Crystals that contain tin: net spin moments per atom

The table holds net spin moments per atom for 17 crystals that contain tin. The values come from r2SCAN calculations run in the unnamed plane-wave code. The crystal structures were relaxed beforehand with PBEsol. The mean atomic mass column follows directly from each formula.

| crystal | structure | net moment per atom (μB) | mean atomic mass (u) |
|---|---|---|---|
| VSnN2F2 | Pm | 0.17 | 39.3 |
| Ru2Ge3SnO9 | P4/mmm | 0.27 | 45.5 |
| VCo2Sn | Heusler | 0.75 | 71.9 |
| TiVSn2S8 | C2/m | 0.10 | 49.4 |
| CoRu2Sn | P4/mmm | 0.99 | 94.9 |
| NbMnSn2 | P2_1 | 0.81 | 96.3 |
| CuSnF6 | P-1 | 0.12 | 37.0 |
| Mn6GaSn | P-6m2 | 1.56 | 64.8 |
| Ru2SnPb3O9 | P4/mmm | 0.27 | 72.4 |
| CoRu2Sn | Pm-3m | 0.94 | 94.9 |
| CeCuSn | P6_3/mmc | 0.35 | 107.5 |
| MgMn6Sn6 | P6/mmm | 1.26 | 82.0 |
| LaCeCu2Sn2 | P-3m1 | 0.16 | 107.3 |
| ZrMn6Sn6 | P6/mmm | 1.08 | 87.2 |
| GaRu6Sn | P-6m2 | 0.52 | 99.4 |
| Fe2SiSn | P-6m2 | 0.94 | 64.6 |
| YMn6Sn6 | P6/mmm | 1.11 | 87.0 |

Sorting by net spin moment per atom gives no recognisable order in mean atomic mass. Of all entries, Mn6GaSn has the largest net spin moment per atom, at 1.56 μB, and TiVSn2S8 the smallest, at 0.10 μB.